Computed volume per atom, density and density of states near the Fermi level of crystals of two elements

The table below lists the volume per atom, density and density of states near the Fermi level of 15 crystals of two elements, calculated with optB88-vdW in SIESTA 5.4.2. The mean atomic mass column does not come from the calculations but from the chemical formula.

| crystal | volume per atom (Å³) | mean atomic mass (u) | density (g/cm³) | DOS within 0.2 eV of the Fermi level (states/eV per atom) |
|---|---|---|---|---|
| BN (WC type) | 6.09 | 12.41 | 3.39 | 0.23 |
| Si3C (P3m1) | 15.34 | 24.07 | 2.61 | 0.18 |
| Si3Sn (P2_1/m) | 24.20 | 50.74 | 3.48 | 0.18 |
| TiGa (P4/mmm) | 15.77 | 58.80 | 6.19 | 0.71 |
| MoP (WC type) | 14.82 | 63.46 | 7.11 | 0.41 |
| AlRu (CsCl type) | 13.79 | 64.03 | 7.71 | 0.83 |
| NiGe (P6/mmm) | 14.77 | 65.66 | 7.38 | 0.73 |
| RhRu2 (C2/c) | 13.96 | 101.68 | 12.09 | 0.94 |
| CdAg2 (Immm) | 18.82 | 109.38 | 9.65 | 0.29 |
| TaCu (C2/m) | 15.30 | 122.25 | 13.27 | 0.68 |
| In2Te3 (R-3m) | 32.46 | 122.49 | 6.27 | 0.30 |
| Zr2Ir (I4/mcm) | 20.27 | 124.89 | 10.23 | 1.23 |
| Ag2Pt (CdI2 type) | 16.86 | 136.94 | 13.48 | 0.37 |
| MnPt3 (Cu3Au type) | 15.24 | 160.04 | 17.44 | 0.82 |
| PdBi2 (I4/mmm) | 25.88 | 174.79 | 11.21 | 0.42 |

There is a general tendency for the density and the mean atomic mass to rise together, though not in every case. Compare AlRu and In2Te3: the density is higher for AlRu (7.71 g/cm³, against 6.27 g/cm³), but the mean atomic mass is lower (64.03 u, against 122.49 u). With a volume per atom of 32.46 Å³ against 13.79 Å³ for AlRu, the atoms of In2Te3 are spread over more space, and that is why In2Te3 has the lower density even though its atoms are heavier. The lowest density belongs to Si3C, at 2.61 g/cm³. The highest belongs to MnPt3, at 17.44 g/cm³.